Computed densities of states near the Fermi level for a set of crystals that contain niobium

We calculated the densities of states near the Fermi level of 13 crystals that contain niobium with LDA as implemented in Quantum ESPRESSO, and the values are collected in the table. Before the properties were calculated, each structure had been relaxed at the PBEsol level. Unlike the other columns, the mean atomic mass was derived from the chemical formula rather than from the calculations.

| crystal | structure | DOS within 0.2 eV of the Fermi level (states/eV per atom) | mean atomic mass (u) |
|---|---|---|---|
| Ba2NbPbO6 | P4/mmm | 0.08 | 67.08 |
| Ta2NbCN2 | Amm2 | 0.23 | 82.47 |
| KLaNb2O6 | P4/mmm | 0.27 | 45.98 |
| TaNb2CN2 | Imm2 | 0.37 | 67.80 |
| TaNbCN | Pmm2 | 0.38 | 74.97 |
| TiNbN2 | I4_1/amd | 0.45 | 42.20 |
| ZrNb2RuN4 | P-6m2 | 0.47 | 54.27 |
| NbO2 | rutile | 0.50 | 41.63 |
| TiNbAl5Mo | P4/mmm | 0.61 | 46.45 |
| NbRuN2 | I4_1/amd | 0.62 | 55.50 |
| Nb2Te3 | C2/m | 0.64 | 113.72 |
| TiNbAl2Ru4 | Pmm2 | 0.71 | 74.88 |
| Nb2Co3Ru3 | P-4m2 | 1.07 | 83.23 |

With 1.07 states/eV per atom, Nb2Co3Ru3 showed the highest density of states near the Fermi level of all entries. At the other end, the density of states near the Fermi level of Ba2NbPbO6 was 0.08 states/eV per atom. Within this table, the density of states near the Fermi level could not be predicted from the mean atomic mass.

A mean density of states near the Fermi level of 0.72 states/eV per atom was found for the 4 crystals that contain ruthenium, against 0.39 states/eV per atom for the others. For Ta2NbCN2 and Nb2Co3Ru3, the mean atomic mass was almost equal, 82.47 u versus 83.23 u, while the density of states near the Fermi level was 0.23 states/eV per atom for Ta2NbCN2 and 1.07 states/eV per atom for Nb2Co3Ru3.